**Calculated surface energy, density of states near the Fermi level and mean nearest-neighbour distance of films that contain tantalum**

The table below lists the surface energy, density of states near the Fermi level and mean nearest-neighbour distance of 9 films that contain tantalum, as calculated with LDA in Quantum ESPRESSO.

```
crystal          crystal structure   film  surface energy (J/m²)  DOS within 0.2 eV of the Fermi level (states/eV per atom)  mean nearest-neighbour distance (Å)
TiTaWMo(010)                  Cmm2  6.8 Å                  2.891                                                       1.22                               2.6677
Ta2Si(101)                  I4/mcm  3.9 Å                  2.800                                                       0.87                               2.5562
TaRuO4(100)                   Cmmm  9.6 Å                  1.682                                                       0.76                               1.9316
TaNbN2(11-20)                P-6m2  4.4 Å                  3.575                                                       0.93                               2.0822
Ta2VC3(001)                   Immm  4.6 Å                  4.126                                                       0.71                               2.1031
Ta2NbN3(010)                  Ima2  4.5 Å                  3.795                                                       0.88                               1.9907
TaAl2Ni(100)                 I-4m2  7.5 Å                  2.099                                                       0.77                               2.4853
HfTaN2(11-20)                P-6m2  9.0 Å                  2.962                                                       0.48                               2.1137
Ta2Nb2BC(10-10)              P-3m1  5.4 Å                  2.804                                                       0.76                               2.2286
```

There is no obvious connection here between density of states near the Fermi level and mean nearest-neighbour distance. With a density of states near the Fermi level of 0.76 states/eV per atom, TaRuO4(100) is very close to TaAl2Ni(100), at 0.77 states/eV per atom. The mean nearest-neighbour distance is another matter: 1.9316 Å for TaRuO4(100), 2.4853 Å for TaAl2Ni(100).